# Calculated Sommerfeld coefficient, maximum lasting d-shell moment and quasiparticle mass enhancement for crystals that contain molybdenum

In this exercise we look at 11 crystals that contain molybdenum. Their Sommerfeld coefficient, maximum lasting d-shell moment and quasiparticle mass enhancement were calculated with PBEsol+DMFT, using w2dynamics, and are listed in the table. Before these calculations, the structures had been relaxed with another method, r2SCAN. The DMFT results are for the paramagnetic state at 600 K. Mean atomic masses come straight from the formula, not from the calculations.

```
crystal           Sommerfeld coefficient γ (mJ/(K²·mol of atoms))  mean atomic mass (u)  max. lasting moment of a d shell (μB)  mass enhancement
MoP (rock salt)                                             3.980                 63.46                                  0.344              1.26
MoGe (P2_13)                                                2.002                 84.29                                  0.158              1.14
MoC (P6_3/mmc)                                              0.770                 53.98                                  0.099              1.11
Mo2C (CdI2 type)                                            1.211                 67.97                                  0.075              1.11
Pt2WMo5 (P-4m2)                                             2.726                131.72                                  0.141              1.10
NbMo (Cmmm)                                                 1.567                 94.43                                  0.058              1.09
NbMoB4 (P6/mmm)                                             1.064                 38.68                                  0.142              1.09
MoGe2 (P6_222)                                              0.327                 80.40                                  0.084              1.07
WMo (CsCl type)                                             1.484                139.90                                  0.035              1.06
WMo (Cmmm)                                                  1.253                139.90                                  0.028              1.05
Al5Mo (R32)                                                 0.671                 38.48                                  0.070              1.05
```

The maximum lasting d-shell moment ranges from 0.028 μB for WMo (Cmmm) to 0.344 μB for MoP. A larger maximum lasting d-shell moment mostly goes with a larger quasiparticle mass enhancement in this table. Against this tendency, NbMoB4 has a larger maximum lasting d-shell moment than Mo2C (0.142 μB against 0.075 μB) and still a smaller quasiparticle mass enhancement (1.09 against 1.11).